Computed formation energy and mean nearest-neighbour distance in crystals of four elements

For 10 crystals of four elements I calculated the formation energy and mean nearest-neighbour distance with PBE, using VASP 6.6.1, and the following table sets out the results. One column differs from the others: the mean atomic mass is given by the formula, not by the calculations.

| crystal | formation energy (eV/atom) | mean nearest-neighbour distance (Å) | mean atomic mass (u) |
|---|---|---|---|
| ScAlInN3 (C2/m) | −0.810 | 2.139 | 38 |
| HfTi2PbS6 (P4/mmm) | −0.723 | 2.540 | 67 |
| YSc6AlN8 (Pmm2) | −1.723 | 2.225 | 31 |
| Hg8Te3Se2S3 (P4mm) | 0.142 | 2.736 | 140 |
| Hf2Nb4B4C (C2) | −0.589 | 2.253 | 71 |
| ZrTiGe2O6 (P4/mmm) | −2.018 | 2.116 | 38 |
| EuCd2SbAs (P3m1) | −0.556 | 2.903 | 115 |
| IrRu2WO8 (P2/m) | −1.216 | 1.960 | 59 |
| Ti6AlTlN2 (Fm-3m) | −0.845 | 2.259 | 55 |
| Cs2ScAgCl6 (Fm-3m) | −1.822 | 2.787 | 63 |

The formation energy ranges from −2.018 eV/atom for ZrTiGe2O6 up to 0.142 eV/atom for Hg8Te3Se2S3. Broadly, I see formation energy and mean atomic mass rising and falling together here, in the sense that a higher formation energy tends to come with a higher mean atomic mass. Not every pair fits. For ScAlInN3 and Cs2ScAgCl6 the formation energy is −0.810 eV/atom and −1.822 eV/atom, the mean atomic mass 38 u and 63 u, so ScAlInN3 has the lower mean atomic mass in spite of its higher formation energy. Splitting the table into the 3 crystals that contain scandium and the rest, I find mean values of formation energy of −1.452 eV/atom and −0.829 eV/atom.